The 10 films that contain zinc in the table below were calculated with WC in GPAW, and for each we give the ionisation energy, band gap and electron affinity. The geometries used throughout were relaxed beforehand with PBEsol, a different method from the one used for the properties.

```
crystal            crystal structure                    film  ionisation energy (eV)  band gap (eV)  electron affinity (eV)
Zn2TeS(11-20)                    R3m                   4.0 Å                    5.72           2.89                    2.83
MgZnTe2(11-20)                  P3m1                   4.4 Å                    5.86           3.02                    2.84
MgZnO2(110)                        –  8 Å, Zn at the surface                    4.57           1.28                    3.28
Mg2ZnHg2Te5(010)                  Cm                   4.5 Å                    5.41           2.09                    3.33
Zn2Cd2TeS3(11-20)                  –  8 Å, Te at the surface                    5.83           2.15                    3.68
MgZnSe2(11-20)                   R3m                  10.2 Å                    5.91           2.14                    3.77
CdZnS2(11-20)                      –   8 Å, S at the surface                    6.13           2.13                    4.00
ZnSe(10-10)                 wurtzite                  13.8 Å                    5.68           1.61                    4.06
ZnO(001)                   rock salt                   8.5 Å                    5.21           0.80                    4.41
Zn3CdO4(010)                      Cm                   8.3 Å                    5.94           0.99                    4.95
```

The band gap ranges from 0.80 eV for ZnO(001) to 3.02 eV for MgZnTe2(11-20). On the whole, the electron affinity falls as the band gap rises. One departure concerns MgZnSe2(11-20) and MgZnO2(110). With 2.14 eV, MgZnSe2(11-20) has a larger band gap than MgZnO2(110) with 1.28 eV, but its electron affinity is larger: 3.77 eV compared with 3.28 eV. The 3 crystals that contain oxygen have a mean band gap of 1.02 eV, compared with 2.29 eV for the rest.